For 16 selenium-doped crystals we calculated the maximum gap near the Fermi level and substitution energy with PBE, using GPAW, and the results are collected in the following table.

| crystal | crystal structure | defect | max. gap near the Fermi level (eV) | substitution energy (eV) |
|---|---|---|---|---|
| CdTe | zinc blende | Se-doped, cell of 32 atoms | 0.585 | −0.26 |
| Bi3SbTe6 | – | Se-doped, sheet, cell of 20 atoms | 0.770 | −0.24 |
| CdHgS2 | P3m1 | Se-doped, cell of 36 atoms | 0.203 | −0.01 |
| Al4P3N | P-43m | Se-doped, cell of 32 atoms | 0.481 | 0.05 |
| S | P3_121 | Se-doped, cell of 27 atoms | 2.351 | 0.08 |
| NaS2 | I-42d | Se-doped, cell of 24 atoms | 1.896 | 0.10 |
| CdS | P6_3mc | Se-doped, cell of 48 atoms | 0.987 | 0.10 |
| CuI | zinc blende | Se-doped, cell of 32 atoms | 1.085 | 0.13 |
| Cu3BiS3 | P2_12_12_1 | Se-doped, cell of 28 atoms | 0.631 | 0.14 |
| Al2AsP | Pm | Se-doped, cell of 24 atoms | 1.284 | 0.38 |
| Al6Sb2As3P | Cm | Se-doped, cell of 36 atoms | 0.795 | 0.46 |
| Al3AsP2 | P3m1 | Se-doped, cell of 48 atoms | 1.192 | 0.77 |
| RbI | rock salt | Se-doped, cell of 32 atoms | 3.126 | 2.59 |
| NaBr | rock salt | Se-doped, cell of 32 atoms | 3.175 | 2.97 |
| Cs2LiCl3 | Cmcm | Se-doped, cell of 24 atoms | 3.347 | 3.18 |
| BaSrCl2F2 | Imma | Se-doped, cell of 24 atoms | 3.926 | 3.35 |

Se-doped BaSrCl2F2 has the highest substitution energy here, 3.35 eV, while Se-doped CdTe has the lowest substitution energy, −0.26 eV. The substitution energy and the maximum gap near the Fermi level mostly rise together here. Se-doped Al6Sb2As3P and Se-doped S go against this. Although Se-doped Al6Sb2As3P has the higher substitution energy of the two, 0.46 eV against 0.08 eV, its maximum gap near the Fermi level is smaller, 0.795 eV against 2.351 eV.

The defect energies are for neutral defects, with atoms exchanged with the pure elements.